## Minimum optical phonon frequency and minimum direct gap of crystals of space group P-4m2

We report the minimum optical phonon frequency and minimum direct gap of 8 crystals of space group P-4m2. The values were obtained from rev-vdW-DF2 calculations in CP2K. The calculations do not provide the mean atomic mass. It is obtained from the formula of each crystal.

```
crystal      min. optical phonon at Γ (cm⁻¹)  mean atomic mass (u)  minimum direct gap (eV)
Cd2TeSe                                 39.7                107.85                    0.276
Al2Ga2SbAs3                           −152.0                 67.49                    0.495
Al2SbP                                  97.2                 51.67                    0.652
Zn2TeSe                               −129.3                 84.33                    0.695
CdZnS2                                 −55.0                 60.48                    1.210
Zn2SeS                                  60.2                 60.45                    1.336
Al2AsP                                 118.3                 39.96                    1.511
AlInP2                                  97.4                 50.94                    1.512
```

The minimum optical phonon frequency is highest for Al2AsP and lowest for Al2Ga2SbAs3. The minimum optical phonon frequency mostly decreases as the mean atomic mass increases, so a higher mean atomic mass usually means a lower minimum optical phonon frequency.

Cd2TeSe and Al2Ga2SbAs3 run against this tendency. Cd2TeSe has the higher mean atomic mass of the two (107.85 u against 67.49 u), yet its minimum optical phonon frequency is higher (39.7 cm⁻¹ against −152.0 cm⁻¹). With mean atomic mass values of 60.48 u and 60.45 u, CdZnS2 and Zn2SeS are close in mean atomic mass. Their minimum optical phonon frequency values, −55.0 cm⁻¹ and 60.2 cm⁻¹, are clearly apart.

In the table, imaginary phonon frequencies are listed as negative values. Their presence means that the structure is unstable in the given arrangement.